Crystals of space group P4/mmm: bulk modulus, elastic constant C11, mean nearest-neighbour distance and elastic constant C44

Calculated bulk modulus, elastic constant C11, mean nearest-neighbour distance and elastic constant C44 for 10 crystals of space group P4/mmm. Method MACE-MPA-0, program MACE 0.3.16.

```
crystal    bulk modulus (GPa)  C11 (GPa)  mean nearest-neighbour distance (Å)  C44 (GPa)
Zr3HfS8                 103.1        120                                2.702          1
SnPb3Te3S                39.2         65                                3.106         12
Al2CuAg                  98.0        144                                2.658         16
Mg2ZrSnO6               166.2        255                                2.176         41
Y2Sc2O                   74.7        116                                2.548         67
Zn2Fe6BN                194.2        336                                2.041         72
VAlCo2                  182.4        194                                2.487        105
HfAlNi6                 173.5        270                                2.527        121
MnNi9Pt2                201.9        284                                2.546        123
ZnNi3Ru2                211.3        334                                2.571        134
```

- Range of elastic constant C44: from 1 GPa for Zr3HfS8 to 134 GPa for ZnNi3Ru2.
- Crystals with a higher elastic constant C44 mostly have a higher bulk modulus as well.
- Y2Sc2O and Zr3HfS8 go against the trend. Elastic constant C44: 67 GPa and 1 GPa. Bulk modulus: 74.7 GPa and 103.1 GPa, so the bulk modulus of Y2Sc2O is lower.
- HfAlNi6 against Zn2Fe6BN is a further case. The elastic constant C44 of HfAlNi6 is higher (121 GPa against 72 GPa), while its bulk modulus, at 173.5 GPa, is lower than the 194.2 GPa found for Zn2Fe6BN.
- 3 crystals contain nickel. Their mean elastic constant C44 is 126 GPa, against 45 GPa for the rest.